# Effective hole mass and band gap of crystals of four elements

The table below lists the effective hole mass and band gap of 7 crystals of four elements, calculated with SCAN in VASP. Before these calculations, all structures had already been relaxed with PBE+D3(BJ). Unlike the other columns, the mean atomic mass followed directly from the formula.

| crystal | structure | mean atomic mass (u) | hole mass (mₑ) | band gap (eV) |
|---|---|---|---|---|
| Nb2SeS3Br4 | Cm | 68.1 | 1.81 | 1.4 |
| Nb2Se3SBr4 | Cm | 77.4 | 1.58 | 1.0 |
| MgAl2Se2S2 | R-3m | 42.9 | 1.03 | 2.9 |
| Zr2BrN2Cl | R3m | 54.3 | 0.99 | 1.9 |
| WMoSe2S2 | P-6m2 | 83.6 | 0.72 | 1.0 |
| Pt2SnSe3S3 | Cm | 93.6 | 0.44 | 0.3 |
| Ga4Te2SeS | Pm | 80.6 | 0.25 | 0.7 |

At the top of the range for band gap was MgAl2Se2S2 with 2.9 eV. At the bottom was Pt2SnSe3S3 with 0.3 eV. There was a general trend in the table for the mean atomic mass to be lower when the band gap was larger. An exception to this was found in WMoSe2S2 compared with Ga4Te2SeS: 1.0 eV against 0.7 eV for the band gap, which is larger for WMoSe2S2, but 83.6 u against 80.6 u for the mean atomic mass, which is higher for WMoSe2S2.